Maximum atomic spin moment and ionisation energy for a set of films that contain oxygen

The table lists the maximum atomic spin moment and ionisation energy of 16 films that contain oxygen, calculated with r2SCAN in VASP 6.6.1.

| crystal | crystal structure | film | max. spin moment of an atom (μB) | ionisation energy (eV) |
|---|---|---|---|---|
| FeHO2(100) | Pmn2_1 | 8.3 Å | 4.173 | 5.87 |
| TaFeO4(001) | P2_1/c | 7.6 Å | 4.143 | 6.15 |
| TiFeO3(10-11) | R-3 | 8.3 Å | 3.635 | 4.09 |
| NbCrO4(100) | I-4m2 | 7.7 Å | 2.860 | 5.62 |
| TaCrO4(110) | I4_1md | 4.6 Å | 2.830 | 6.61 |
| YCrO3(001) | Pnma | 7.8 Å | 2.819 | 4.59 |
| Ta2CoO6(001) | P4_2/mnm | 9.0 Å | 2.656 | 6.02 |
| CrIn2TeO8(010) | Cmmm | 10.3 Å | 2.224 | 6.72 |
| Pr2O3(0001) | P-3m1 | 5.9 Å | 1.863 | 3.76 |
| MoO2(111) | – | 8 Å, O at the surface | 1.832 | 5.32 |
| NbVO4(110) | I4_1md | 4.7 Å | 1.820 | 5.62 |
| Mg4NiO5(100) | C2/m | 17.1 Å | 1.641 | 4.36 |
| VO2(001) | P4_2/mnm | 4.2 Å | 0.915 | 5.33 |
| NaNiO2(100) | C2/m | 10.0 Å | 0.854 | 5.83 |
| MgCuO3(0001) | R-3 | 9.1 Å | 0.829 | 7.98 |
| TiSbO3(11-20) | R3m | 5.6 Å | 0.345 | 3.92 |

With 4.173 μB, the maximum atomic spin moment of FeHO2(100) is the largest in the table. The maximum atomic spin moment of TiSbO3(11-20), 0.345 μB, is the smallest. No clear connection between the maximum atomic spin moment and the ionisation energy can be read from this table. If we take only the 3 crystals that contain iron, the mean maximum atomic spin moment is 3.984 μB. The crystals outside this group give a mean of 1.807 μB.